**Maximum zone-centre phonon frequency without LO shift, minimum optical phonon frequency, lattice parameter a and density for a set of crystals with the half-Heusler structure**

Below are the maximum zone-centre phonon frequency without LO shift, minimum optical phonon frequency, lattice parameter a and density of 13 crystals with the half-Heusler structure. All values come from calculations with PET-OMat-S in UPET.

```
crystal,"max. phonon at Γ, no LO shift (cm⁻¹)",min. optical phonon at Γ (cm⁻¹),a (Å),density (g/cm³)
LaPtSb,147,83.57,6.862,9.370
GaAgSi,206,102.80,6.111,5.985
ZnCuP,214,107.66,5.674,5.815
CuAgSn,172,111.90,6.190,8.123
HfNiPb,204,136.46,6.202,12.373
HfPtSn,162,143.62,6.379,12.596
TaInPt,180,146.48,6.265,13.261
TaAlPt,284,179.68,6.064,12.002
PtMoSi,216,187.70,5.932,10.156
AlNiCu,288,200.84,5.562,5.761
TiNiSb,223,203.64,5.947,7.212
NbFeSb,268,204.70,5.961,8.481
ZrCoP,297,259.38,5.691,6.527
```

There is a general trend in the table. When the minimum optical phonon frequency is higher, the maximum zone-centre phonon frequency without LO shift is in most cases higher as well. The trend does not hold for HfPtSn and GaAgSi. Although HfPtSn has the higher minimum optical phonon frequency, 143.62 cm⁻¹ compared with 102.80 cm⁻¹, its maximum zone-centre phonon frequency without LO shift of 162 cm⁻¹ is lower than that of GaAgSi, 206 cm⁻¹.

The tendency is broken once more by TaInPt and ZnCuP. For TaInPt we find a minimum optical phonon frequency of 146.48 cm⁻¹, and for ZnCuP one of 107.66 cm⁻¹, so TaInPt has the higher minimum optical phonon frequency. Its maximum zone-centre phonon frequency without LO shift, however, is 180 cm⁻¹ and therefore lower than the 214 cm⁻¹ found for ZnCuP. AlNiCu and TiNiSb have nearly the same minimum optical phonon frequency (200.84 cm⁻¹ and 203.64 cm⁻¹), but clearly different values of maximum zone-centre phonon frequency without LO shift: 288 cm⁻¹ and 223 cm⁻¹.